## Results for point defects in crystals that contain gallium: maximum shift of a host atom, defect formation energy and density of states near the Fermi level

In the table below are the maximum shift of a host atom, defect formation energy and density of states near the Fermi level of 10 point defects in crystals that contain gallium. These values were not taken from elsewhere but calculated by us with PBE in GPAW.

```
crystal,crystal structure,defect,max. shift of a host atom (Å),defect formation energy (eV),DOS within 0.4 eV of the Fermi level (states/eV per atom)
GaInSbAs,R3m,"As-on-Sb antisite, cell of 28 atoms",0.136,-0.5,0.11
Ga3Sb2As,P3m1,"Cu interstitial, cell of 25 atoms",0.203,1.5,0.13
Ga4C,R-3m,"Li interstitial, cell of 31 atoms",0.163,-1.0,0.24
TaNbGa6,C2/m,"H interstitial, cell of 25 atoms",0.133,1.1,0.28
Ga2Ag,P4/mmm,"H interstitial, cell of 25 atoms",0.309,0.8,0.31
Sc3Ga8Au3,Immm,"Sc vacancy (18-fold site), cell of 27 atoms",0.077,1.7,0.37
YGa5Co,P4/mmm,"Y vacancy, cell of 27 atoms",0.164,2.8,0.39
MnGa4,Im-3m,"Ga-on-Mn antisite, cell of 30 atoms",0.074,3.9,0.42
Ga3AlAs4,Pm-3m,"As-on-Al antisite, cell of 32 atoms",0.029,0.8,0.49
GaRu,CsCl type,"Ru vacancy, cell of 31 atoms",0.018,0.6,0.79
```

The table suggests that a higher density of states near the Fermi level goes, more often than not, with a smaller maximum shift of a host atom. This tendency does not hold everywhere. The H interstitial in Ga2Ag has a higher density of states near the Fermi level than the As-on-Sb antisite in GaInSbAs (0.31 states/eV per atom against 0.11 states/eV per atom), yet its maximum shift of a host atom of 0.309 Å is larger than the 0.136 Å of the As-on-Sb antisite in GaInSbAs. Another pair that departs from the tendency is the Y vacancy in YGa5Co and the H interstitial in TaNbGa6. Although the density of states near the Fermi level of the Y vacancy in YGa5Co is higher, at 0.39 states/eV per atom compared with 0.28 states/eV per atom, its maximum shift of a host atom is larger, with 0.164 Å against 0.133 Å for the H interstitial in TaNbGa6. The highest density of states near the Fermi level in the table belongs to the Ru vacancy in GaRu (0.79 states/eV per atom), and the lowest to the As-on-Sb antisite in GaInSbAs (0.11 states/eV per atom). Each defect is treated as neutral, and its energy is calculated for atoms exchanged with the pure elements.